All 7 films with (11-20) faces in the table were calculated in GPAW 26.7.0 with PBE+D3(BJ), and the minimum direct gap, electron affinity and ionisation energy given are the resulting values. The crystal structures were relaxed beforehand with r2SCAN.

| crystal | crystal structure | film | minimum direct gap (eV) | electron affinity (eV) | ionisation energy (eV) |
|---|---|---|---|---|---|
| MgSiO3(11-20) | R3c | 9.7 Å | 3.7 | 2.722 | 6.4 |
| MgSe(11-20) | wurtzite | 6.3 Å | 2.8 | 3.199 | 6.0 |
| MgTe(11-20) | wurtzite | 13.8 Å | 2.7 | 3.187 | 5.8 |
| KInS2(11-20) | R-3m | 7.9 Å | 2.5 | 2.755 | 5.2 |
| MgCdSe2(11-20) | R3m | 6.5 Å | 2.1 | 3.785 | 5.8 |
| Zn2CdSeS2(11-20) | P3m1 | 5.9 Å | 2.0 | 3.857 | 5.9 |
| Si2GeSn(11-20) | R3m | 10.3 Å, H-capped | 1.1 | 3.479 | 4.5 |

The minimum direct gap ranges from 1.1 eV for Si2GeSn(11-20) up to 3.7 eV for MgSiO3(11-20). Broadly speaking, crystals whose electron affinity is larger mostly have a smaller minimum direct gap. Comparing MgSe(11-20) and KInS2(11-20) shows an exception. The electron affinity is larger for MgSe(11-20) (3.199 eV) than for KInS2(11-20) (2.755 eV). The minimum direct gap, however, is larger for MgSe(11-20) (2.8 eV) than for KInS2(11-20) (2.5 eV). Taking only the 4 crystals that contain magnesium, the mean minimum direct gap is 2.8 eV. For the others it is 1.9 eV.